## Band gaps calculated for crystals of three elements

For 8 crystals of three elements, we calculated the band gaps with r2SCAN+rVV10, using VASP. The results are collected in the table below. The calculations start from structures that had been relaxed with r2SCAN+D3(BJ). Unlike the other columns, the mean atomic mass is fixed by the formula and was not calculated.

```
crystal   structure  mean atomic mass (u)  band gap (eV)
Sc2GeTe4       R-3m                 96.13            0.0
As2TeS2      I4_1md                 68.31            1.6
Mo2Se3S        P3m1                 76.81            0.8
PtSnSe4        P2/m                104.95            0.5
InSbTe3        C2/m                123.88            0.0
La2GeBr2       R-3m                102.05            0.6
Ti4Se7S        P3m1                 64.69            0.0
WAsBr        P6_3mc                112.89            0.8
```

The mean atomic mass does not follow the band gap in any evident way here.